# Calculated surface energy, minimum direct gap and ionisation energy of films with (010) faces

The table lists surface energy, minimum direct gap and ionisation energy for 11 films with (010) faces. All values were obtained from PBEsol calculations in VASP.

| crystal | crystal structure | film | surface energy (J/m²) | minimum direct gap (eV) | ionisation energy (eV) |
|---|---|---|---|---|---|
| Ba2Sn(010) | Pnma | 11.1 Å | 0.514 | 0.2 | 2.5 |
| In6Sb2AsP3(010) | Cm | 6.5 Å | 0.535 | 0.7 | 5.0 |
| Na2ZnSnO4(010) | C2/m | 7.9 Å | 1.326 | 0.8 | 4.5 |
| Al2Ga2SbAsP2(010) | Cm | 8.0 Å | 0.695 | 1.3 | 5.2 |
| GaInS3(010) | Cc | 6.7 Å | 0.420 | 1.7 | 6.4 |
| Zn2SiO4(010) | Pbam | 14.1 Å | 1.014 | 1.9 | 5.7 |
| CsI3(010) | Pnma | 6.8 Å | 0.061 | 2.0 | 5.7 |
| ScTaO4(010) | P-1 | 15.3 Å | 1.930 | 2.5 | 3.7 |
| MgZn3SeS3(010) | Cm | 5.8 Å | 0.482 | 2.7 | 6.1 |
| YTaO4(010) | P2_1/c | 7.4 Å | 1.133 | 3.5 | 7.5 |
| PbCO3(010) | Pnma | 7.7 Å | 0.400 | 3.6 | 6.8 |

The largest minimum direct gap in the table belongs to PbCO3(010) (3.6 eV), the smallest to Ba2Sn(010) (0.2 eV). The data show a tendency for minimum direct gap to be larger where ionisation energy is higher. For Al2Ga2SbAsP2(010) and ScTaO4(010), the trend is reversed: 5.2 eV against 3.7 eV in ionisation energy, but 1.3 eV against 2.5 eV in minimum direct gap, so the minimum direct gap of Al2Ga2SbAsP2(010) is smaller. A further exception is GaInS3(010): its ionisation energy of 6.4 eV is higher than the 5.7 eV of CsI3(010), yet its minimum direct gap of 1.7 eV is smaller than that of CsI3(010) (2.0 eV). The 5 crystals that contain oxygen have a mean minimum direct gap of 2.5 eV, the others 1.4 eV.